Each row gives maximum shift of a host atom and outward shift of the neighbours for one of 16 zirconium vacancies. The values come from MACE-MPA-0 calculations in MACE.

```
crystal,crystal structure,defect,max. shift of a host atom (Å),mean outward shift of neighbours (Å)
Zr2HfTiO8,Pm,"Zr vacancy (site 1 of 2), cell of 23 atoms",1.33,0.26
ZrNbO4,P-4m2,"Zr vacancy, cell of 23 atoms",0.36,0.34
ZrCd2O4,spinel,"Zr vacancy, cell of 27 atoms",0.31,0.29
ZrSiO,P4/nmm,"Zr vacancy, cell of 23 atoms",0.19,0.17
Ba2ZrHfO6,P4/mmm,"Zr vacancy, cell of 39 atoms",0.17,0.09
ZrZn,CsCl type,"Zr vacancy, cell of 31 atoms",0.16,-0.16
Zr5Sn2C3,R-3m,"Zr vacancy (site 3 of 3), cell of 29 atoms",0.15,0.15
Zr2AlN,P6_3/mmc,"Zr vacancy, cell of 31 atoms",0.14,0.07
ZrHfTiN3,P3m1,"Zr vacancy, cell of 23 atoms",0.10,0.04
ZrTi2N3,P-3m1,"Zr vacancy, cell of 23 atoms",0.10,0.03
ZrP,rock salt,"Zr vacancy, cell of 31 atoms",0.10,-0.10
ZrHfC2,P4/mmm,"Zr vacancy, cell of 31 atoms",0.09,0.08
Zr3HfN4,Pm-3m,"Zr vacancy, cell of 31 atoms",0.09,0.03
ZrHf2C3,P-3m1,"Zr vacancy, cell of 23 atoms",0.08,0.08
ZrHfMo4,F-43m,"Zr vacancy, cell of 23 atoms",0.04,-0.02
ZrHf,WC type,"Zr vacancy, cell of 35 atoms",0.04,-0.01
```

Crystals with a larger outward shift of the neighbours mostly have a larger maximum shift of a host atom as well. Compare the Zr vacancy in ZrHf2C3 with the Zr vacancy in ZrZn. The outward shift of the neighbours is 0.08 Å for the Zr vacancy in ZrHf2C3 and −0.16 Å for the Zr vacancy in ZrZn. The maximum shift of a host atom is 0.08 Å for the Zr vacancy in ZrHf2C3 and 0.16 Å for the Zr vacancy in ZrZn, so the Zr vacancy in ZrHf2C3 has the smaller maximum shift of a host atom despite its larger outward shift of the neighbours.